# Computed formation energy and density for crystals that contain indium

The table below collects the formation energy and density for 10 crystals that contain indium, computed with PBEsol+D3 in GPAW 26.7.0. As for the mean atomic mass, that's read straight off the formula rather than computed.

| crystal | mean atomic mass (u) | formation energy (eV/atom) | density (g/cm³) |
|---|---|---|---|
| InSb (wurtzite) | 118.3 | −0.07 | 5.830 |
| GaInTe2 (R3m) | 109.9 | −0.29 | 5.898 |
| In2BiP (P-4m2) | 117.4 | −0.01 | 6.435 |
| AlInAs2 (P-4m2) | 72.9 | −0.30 | 4.863 |
| AlGaInSb3 (P3m1) | 96.1 | −0.08 | 5.293 |
| In2BiSb (P-4m2) | 140.1 | −0.01 | 6.620 |
| Ga3InP4 (P-43m) | 56.0 | −0.33 | 4.349 |
| In2BAsP2 (Imm2) | 62.9 | −0.10 | 5.138 |
| Ga3InSe4 (P3m1) | 80.0 | −0.54 | 5.396 |
| In2BiAs (P-4m2) | 128.4 | −0.03 | 6.686 |

Look at this series, where one element moves down its group and nothing else changes: In2BiP −0.01 eV/atom, In2BiAs −0.03 eV/atom, In2BiSb −0.01 eV/atom. The formation energy goes up at some steps and down at others. On the whole, formation energy and mean atomic mass go up together, in the sense that crystals whose formation energy is higher mostly have a higher mean atomic mass.

One exception is In2BAsP2 against Ga3InSe4: In2BAsP2 has the higher formation energy (−0.10 eV/atom against −0.54 eV/atom), yet its mean atomic mass is lower, 62.9 u against 80.0 u. Split the table into the 3 crystals that contain bismuth and the others, and the mean formation energy is −0.02 eV/atom for the first group and −0.24 eV/atom for the second.